Listed below are the volume per atom and density of 15 crystals that contain silicon, as calculated using MACE-MPA-0 and the MACE 0.3.16 code.

| crystal | volume per atom (Å³) | density (g/cm³) |
|---|---|---|
| Pt3IrSi3Ge (Pm) | 15.39 | 12.600 |
| Zr3SiO8 (R-3m) | 10.58 | 5.621 |
| Pd2SiGe (Cm) | 15.55 | 8.373 |
| Si3Ge4Sn (I2_12_12_1) | 23.27 | 4.401 |
| Si4GeSn (P-1) | 23.05 | 3.646 |
| ZrSiO4 (Ima2) | 26.08 | 1.945 |
| TiSiGe (C2/c) | 15.03 | 5.472 |
| Si3Ge4Sn (Cm) | 23.43 | 4.372 |
| Ni5Ru3Si2Ge2 (P3m1) | 12.22 | 9.040 |
| SiGeO4 (Cm) | 19.27 | 2.365 |
| TaSi2BiO8 (I-4m2) | 11.91 | 6.668 |
| Si11C (Pm) | 18.70 | 2.376 |
| NiSi (rock salt) | 13.17 | 5.470 |
| Hf2SiGeO8 (P3m1) | 24.23 | 3.344 |
| SiGeSn6O16 (Immm) | 11.57 | 6.394 |

The volume per atom ranges from 10.58 Å³ for Zr3SiO8 to 26.08 Å³ for ZrSiO4. The data indicate an inverse tendency: where the density is higher, the volume per atom is mostly smaller. Not all crystals follow this pattern. The density is higher for Pt3IrSi3Ge (12.600 g/cm³) than for Zr3SiO8 (5.621 g/cm³), whereas the volume per atom of Pt3IrSi3Ge (15.39 Å³) is larger than that of Zr3SiO8 (10.58 Å³). Although Pt3IrSi3Ge has the larger volume per atom, it is the denser of the two because its atoms are heavier on average, with a mean atomic mass of 116.79 u against 35.81 u for Zr3SiO8. Since density is the mean atomic mass divided by the volume per atom, this accounts for the difference entirely.